### Table of formation energy, density, Poisson's ratio and transverse speed of sound for crystals that contain phosphorus

Calculated values of formation energy, density, Poisson's ratio and transverse speed of sound for 17 crystals that contain phosphorus follow. Method: PET-OMAD-S. Program: UPET 0.3.1.

| crystal | formation energy (eV/atom) | density (g/cm³) | Poisson's ratio | transverse speed of sound (km/s) |
|---|---|---|---|---|
| Al3AsP2 (I-4m2) | -0.519 | 2.839 | 0.28 | 3.8 |
| Al3AsPN (Imm2) | -0.574 | 3.254 | 0.29 | 3.8 |
| Al5As2PN2 (R3m) | -0.510 | 3.382 | 0.34 | 3.1 |
| AlGa4P5 (I-4m2) | -0.434 | 3.791 | 0.26 | 3.4 |
| NaSnP (P6_3mc) | -0.312 | 3.824 | 0.25 | 2.2 |
| Al3Ga6In2SbP12 (C2) | -0.302 | 3.908 | 0.33 | 2.6 |
| B4AsPN2 (P-42m) | -0.184 | 4.058 | 0.20 | 6.3 |
| AlGaIn2P4 (P3m1) | -0.312 | 4.100 | 0.29 | 2.9 |
| Al5In3Sb2As2P4 (Cm) | -0.270 | 4.159 | 0.29 | 2.7 |
| AlGaIn4P6 (P3m1) | -0.267 | 4.337 | 0.29 | 2.8 |
| AlGa2In3AsP5 (P1) | -0.302 | 4.438 | 0.29 | 2.8 |
| LiYInP2 (Pmmm) | -0.695 | 4.865 | 0.30 | 2.5 |
| B12BiSb2As3P6 (Pm) | -0.015 | 5.063 | 0.21 | 4.4 |
| In8SbAs4P3 (R3m) | -0.166 | 5.332 | 0.30 | 2.2 |
| CuPN2 (I-42d) | -0.285 | 5.383 | 0.31 | 4.2 |
| GaIn3Sb2AsP (Pmm2) | -0.122 | 5.457 | 0.30 | 2.1 |
| Sn4AsP3 (Pm-3m) | -0.071 | 6.197 | 0.28 | 2.5 |

The highest formation energy belongs to B12BiSb2As3P6 (-0.015 eV/atom), the lowest formation energy to LiYInP2 (-0.695 eV/atom). Where the density is higher, the formation energy is mostly higher as well. Against this, LiYInP2 has a higher density than Al3Ga6In2SbP12 (4.865 g/cm³ against 3.908 g/cm³) but a lower formation energy (-0.695 eV/atom against -0.302 eV/atom). AlGa2In3AsP5 is also an exception: its density is higher than that of B4AsPN2 (4.438 g/cm³ against 4.058 g/cm³), yet its formation energy, -0.302 eV/atom, is lower than the -0.184 eV/atom of B4AsPN2. Averaged over the 5 crystals that contain antimony, the formation energy is -0.175 eV/atom. Over the others it is -0.372 eV/atom.